Point defects in crystals that contain tantalum: distance to the site's neighbours, density of states near the Fermi level and change in volume per atom

The table lists the distance to the site's neighbours, density of states near the Fermi level and change in volume per atom of 12 point defects in crystals that contain tantalum. All values were calculated with PBE+D3(BJ) in VASP.

| crystal | crystal structure | defect | mean distance to neighbours (Å) | DOS within 0.4 eV of the Fermi level (states/eV per atom) | change in volume (%) |
|---|---|---|---|---|---|
| TaMoSe4 | P-3m1 | Cl-doped, cell of 36 atoms | 2.52 | 0.32 | -0.51 |
| TaNbSe2S2 | P3m1 | As-doped, cell of 24 atoms | 2.57 | 0.60 | -0.02 |
| TaSe2 | CdI2 type | 11.1% Al, −3% biaxial strain in the (0001) plane | 2.50 | 0.48 | -0.42 |
| TaS2 | CdI2 type | P-doped, cell of 27 atoms | 2.47 | 0.43 | -0.40 |
| TaSeS | P3m1 | 25% As | 2.78 | 0.73 | -1.25 |
| Ta2CS2 | R-3m | P-doped, cell of 35 atoms | 2.51 | 0.25 | -0.47 |
| TaNbTe2Se2 | P-6m2 | 25% In | 2.77 | 0.69 | 2.68 |
| Ta2Mo2TeS7 | Cm | 7.14% As | 2.56 | 0.49 | 0.11 |
| Ta2Se | P4/nmm | Ti-doped, cell of 24 atoms | 2.76 | 0.50 | -0.47 |
| TaMoS4 | P-6m2 | 6.25% As, −1.2% biaxial strain in the (0001) plane | 2.65 | 0.37 | 0.99 |
| TaMoSeS3 | P3m1 | Sb-doped, cell of 24 atoms | 2.58 | 0.46 | 4.06 |
| HfTaW2Se8 | P-6m2 | 4.17% P | 2.52 | 0.34 | -0.90 |

In most cases, where the density of states near the Fermi level is higher, the distance to the site's neighbours is larger. The trend fails for TaSe2 with 11.1% Al against TaMoS4 with 6.25% As. Density of states near the Fermi level: 0.48 states/eV per atom and 0.37 states/eV per atom. Distance to the site's neighbours: 2.50 Å and 2.65 Å. The distance to the site's neighbours of TaSe2 with 11.1% Al is smaller despite the higher density of states near the Fermi level. The same break in the trend appears for P-doped TaS2 and Cl-doped TaMoSe4. The density of states near the Fermi level of P-doped TaS2 (0.43 states/eV per atom) is higher than that of Cl-doped TaMoSe4 (0.32 states/eV per atom). Even so, the distance to the site's neighbours of P-doped TaS2 (2.47 Å) is smaller than that of Cl-doped TaMoSe4 (2.52 Å). The density of states near the Fermi level is highest for TaSeS with 25% As and lowest for P-doped Ta2CS2. The two values are 0.73 states/eV per atom and 0.25 states/eV per atom. Group 1: the 8 crystals that contain selenium, mean density of states near the Fermi level 0.52 states/eV per atom. Group 2: all others, mean density of states near the Fermi level 0.39 states/eV per atom.